**Films with (110) faces: density of states near the Fermi level and maximum atomic spin moment**

In FLEUR MaX-R8.1, with LDA, the density of states near the Fermi level and maximum atomic spin moment were calculated for 13 films with (110) faces, and the table reports the results. The crystal structures had been relaxed with PBEsol before these calculations.

```
crystal        crystal structure                     film  DOS within 0.2 eV of the Fermi level (states/eV per atom)  max. spin moment of an atom (μB)
NiPt(110)                 P4/mmm                    5.7 Å                                                        1.9                              0.71
Ti2ZnAg(110)              P4/mmm                    6.0 Å                                                        1.4                              0.00
CoNi(110)                 P4/mmm                   10.3 Å                                                        1.3                              1.83
AlFe(110)              CsCl type                    6.0 Å                                                        1.3                              1.52
Fe2Co5(110)                    –   9 Å, Fe at the surface                                                        1.2                              2.76
FePt(110)                 P4/mmm                    5.7 Å                                                        1.1                              3.03
FeNi(110)                 P4/mmm                    5.2 Å                                                        1.1                              2.83
AlCoAgIr(110)                  –   8 Å, Ag at the surface                                                        1.1                              1.22
Fe5Cu2(110)                    –  14 Å, Cu at the surface                                                        1.0                              2.17
MnAl2Fe(110)              P4/mmm                    8.1 Å                                                        1.0                              2.64
MnZn(110)              CsCl type                   10.4 Å                                                        0.9                              3.15
MnAlNi2(110)                   –   8 Å, Mn at the surface                                                        0.6                              3.41
MnAl2Pt3(110)                  –  13 Å, Mn at the surface                                                        0.5                              3.86
```

The maximum atomic spin moment ranges from 0.00 μB for Ti2ZnAg(110) to 3.86 μB for MnAl2Pt3(110). The maximum atomic spin moment and the density of states near the Fermi level tend to move in opposite directions: crystals with a larger maximum atomic spin moment mostly show a lower density of states near the Fermi level. With a maximum atomic spin moment of 3.03 μB, FePt(110) exceeds Fe5Cu2(110) (2.17 μB) in this respect, yet the density of states near the Fermi level of FePt(110), 1.1 states/eV per atom, is higher than that of Fe5Cu2(110), 1.0 states/eV per atom. On average, the maximum atomic spin moment is 3.27 μB for the 4 crystals that contain manganese and 1.79 μB for the rest.